### Tungsten-doped crystals, calculated change in volume per atom, distance to the site's neighbours and gap between filled and empty levels

Listed are 8 tungsten-doped crystals with their change in volume per atom, distance to the site's neighbours and gap between filled and empty levels, as calculated with r2SCAN in the unnamed plane-wave code.

\begin{tabular}{lrrrrr}
\hline
crystal & crystal structure & defect & change in volume (\%) & mean distance to neighbours (Å) & gap between filled and empty levels (eV) \\
\hline
Sr2TiO4 & I4/mmm & W-doped, cell of 63 atoms & 0.70 & 1.94 & 0.113 \\
GaCuSe2 & I-42d & W-doped, cell of 32 atoms & 0.51 & 2.43 & 0.000 \\
GaSb & zinc blende & W-doped, cell of 32 atoms & 0.32 & 2.63 & 0.000 \\
MgMoO4 & C2/m & W-doped, cell of 24 atoms & 0.17 & 1.78 & 4.156 \\
MgTaNbO6 & P-42\_1m & W-doped, cell of 36 atoms & -0.16 & 1.94 & 0.080 \\
CdS & wurtzite & W-doped, cell of 36 atoms & -0.58 & 2.34 & 0.000 \\
Ca2NbBiO6 & Amm2 & W-doped, cell of 40 atoms & -0.93 & 1.83 & 1.120 \\
ZrO2 & P2\_1/c & W-doped, cell of 24 atoms & -1.19 & 2.11 & 1.208 \\
\hline
\end{tabular}

The 5 crystals that contain oxygen have a mean gap between filled and empty levels of 1.335 eV, the others one of 0.000 eV. Where the distance to the site's neighbours is larger, the gap between filled and empty levels is mostly smaller. The trend does not hold for W-doped ZrO2 and W-doped Sr2TiO4. With 2.11 Å against 1.94 Å, the distance to the site's neighbours of W-doped ZrO2 is larger, while its gap between filled and empty levels, 1.208 eV against 0.113 eV, is larger.